Listed here are 7 single layers that contain sulfur with their effective electron mass and effective hole mass. The values were calculated with LAK, using VASP. Before these calculations, the structures were relaxed with PBE.

| crystal | electron mass (mₑ) | hole mass (mₑ) |
|---|---|---|
| BiSbSeS2 | 0.18 | 1.37 |
| Bi3Sb3Se5S4 | 0.17 | 1.19 |
| BiSbS3 | 0.19 | 1.17 |
| Bi3Sb3Se8S | 0.15 | 1.12 |
| Sn3Se5S | 0.35 | 0.44 |
| WSeS | 0.32 | 0.42 |
| ZrHf2TiS8 | 0.64 | 0.27 |

Of the crystals listed, ZrHf2TiS8 has the largest effective electron mass, at 0.64 mₑ, and Bi3Sb3Se8S the smallest, at 0.15 mₑ. On the whole, the effective electron mass is smaller where the effective hole mass is larger. One exception is BiSbSeS2: its effective hole mass of 1.37 mₑ is larger than the 1.12 mₑ of Bi3Sb3Se8S, but its effective electron mass, 0.18 mₑ, is larger than that of Bi3Sb3Se8S, 0.15 mₑ. Crystals that contain antimony, 4 in number, show a mean effective electron mass of 0.17 mₑ, compared with 0.44 mₑ for the rest.